Point defects in crystals that contain lanthanum: outward shift of the neighbours, defect formation energy and density of states near the Fermi level

This table holds calculated outward shift of the neighbours, defect formation energy and density of states near the Fermi level for 8 point defects in crystals that contain lanthanum. The method was PBEsol, and the unnamed program.

```
crystal      crystal structure                                                      defect  mean outward shift of neighbours (Å)  defect formation energy (eV)  DOS within 0.4 eV of the Fermi level (states/eV per atom)
LaGa3Pd2                P6/mmm                         Pd-on-Ga antisite, cell of 36 atoms                                  0.00                        -0.039                                                      0.468
La2CuIr4Si3              P-4m2                  Si vacancy (4-fold site), cell of 29 atoms                                  0.14                         2.575                                                      0.423
LaScPd6                 P4/mmm                                La vacancy, cell of 31 atoms                                 -0.10                         5.048                                                      0.695
La2Al2I               P6_3/mmc                                 I vacancy, cell of 29 atoms                                 -0.05                         3.997                                                      0.594
LaIr3                     R-3m                 La vacancy (20-fold site), cell of 35 atoms                                 -0.07                         2.880                                                      0.904
Ca3La3Pb2                 R-3m                                La vacancy, cell of 31 atoms                                 -0.14                         1.264                                                      0.886
La6MgAl                 P4/mmm  La vacancy (next to 2 Al, 8 La and 2 Mg), cell of 31 atoms                                 -0.10                         1.386                                                      1.321
KLaTaFeO6                 P4mm                   O vacancy (site 4 of 4), cell of 29 atoms                                 -0.17                         3.480                                                      0.273
```

Of all entries, the Si vacancy in La2CuIr4Si3 has the largest outward shift of the neighbours (0.14 Å) and the O vacancy in KLaTaFeO6 the smallest (-0.17 Å). Within this set, the defect formation energy gives no clear indication of the outward shift of the neighbours. Each defect is neutral. Atoms added or removed are exchanged with the pure elements, and the energies refer to this.